The table lists the longitudinal speed of sound, Debye temperature, volume per atom and bulk modulus of 11 crystals of space group R3m that contain tellurium, which we calculate with PET-OMat-S+D3(BJ) in UPET.

```
crystal     longitudinal speed of sound (km/s)  elastic Debye temperature (K)  volume per atom (Å³)  bulk modulus (GPa)
Y2Ni2SiTe                                 5.18                            360                  19.3               100.3
Zn2TeSe                                   3.89                            229                  25.4                53.4
MgAlSbTe                                  4.12                            225                  31.0                44.4
HgZnTe2                                   3.06                            162                  31.6                42.6
Cd2TeSe                                   3.22                            153                  31.6                43.0
LiInTe2                                   2.78                            146                  31.7                25.5
Cd3HgTe3S                                 2.94                            152                  32.1                36.0
BiSb7Te12                                 2.69                            159                  32.2                27.8
Hg2TeSe                                   2.80                            137                  32.3                43.5
MgZnCd3Te5                                3.25                            158                  33.0                40.2
MgHgTe2                                   3.00                            144                  34.0                37.6
```

Where the volume per atom is larger, the Debye temperature is usually lower. An exception is MgZnCd3Te5, whose volume per atom of 33.0 Å³ is larger than that of LiInTe2 (31.7 Å³), while its Debye temperature, 158 K, is higher than that of LiInTe2, 146 K.

The volume per atom ranges from 19.3 Å³ for Y2Ni2SiTe to 34.0 Å³ for MgHgTe2. The volume per atom grows at every step of the series Zn2TeSe 25.4 Å³, Cd2TeSe 31.6 Å³, Hg2TeSe 32.3 Å³.